## Computed longitudinal speed of sound and shear modulus across crystals of space group R-3m

Here are calculated values for 18 crystals of space group R-3m, covering longitudinal speed of sound and shear modulus, obtained with PET-OMat-S using UPET 0.3.1.

```
crystal     longitudinal speed of sound (km/s)  shear modulus (GPa)
K4BeSb2                                   2.84                 4.45
CoIr3W2                                   5.21               162.92
ZnSnTe2                                   3.14                15.06
HfTi2V2N5                                 7.57               141.22
NiIr3Si8                                  5.21                34.89
TiCrC2                                    9.05               164.75
GeSn4Te5                                  3.32                21.68
CoRu3Si8                                  6.23                37.29
Ta2Mo3                                    5.19                88.58
BaHfAs2                                   4.00                37.52
Co3RuSi8                                  6.79                60.29
CrFe3                                     4.71                66.22
V7Fe6                                     5.98                69.70
BaCoF6                                    3.93                17.46
Cr3AlCd2S8                                5.38                26.95
NiCu2Ag                                   4.63                47.13
VAlC2                                     9.83               157.90
FeRu                                      5.05                97.16
```

Looking at the longitudinal speed of sound, the extremes are VAlC2 at 9.83 km/s and K4BeSb2 at 2.84 km/s. There is a general tendency for the shear modulus to be higher where the longitudinal speed of sound is higher, with some exceptions. This does not hold for CoRu3Si8 and FeRu: the longitudinal speed of sound of CoRu3Si8 is higher (6.23 km/s compared with 5.05 km/s), but its shear modulus is lower, 37.29 GPa against 97.16 GPa. Cr3AlCd2S8 versus CrFe3 breaks the pattern too. Although Cr3AlCd2S8 is the one with the higher longitudinal speed of sound (5.38 km/s, where CrFe3 has 4.71 km/s), its shear modulus is lower, with 26.95 GPa for Cr3AlCd2S8 compared with 66.22 GPa for CrFe3. The 3 crystals that contain vanadium have a mean longitudinal speed of sound of 7.79 km/s, against 4.98 km/s for the rest. Despite a very similar longitudinal speed of sound, 5.21 km/s and 5.19 km/s, the shear modulus of CoIr3W2 (162.92 GPa) is clearly different from that of Ta2Mo3 (88.58 GPa).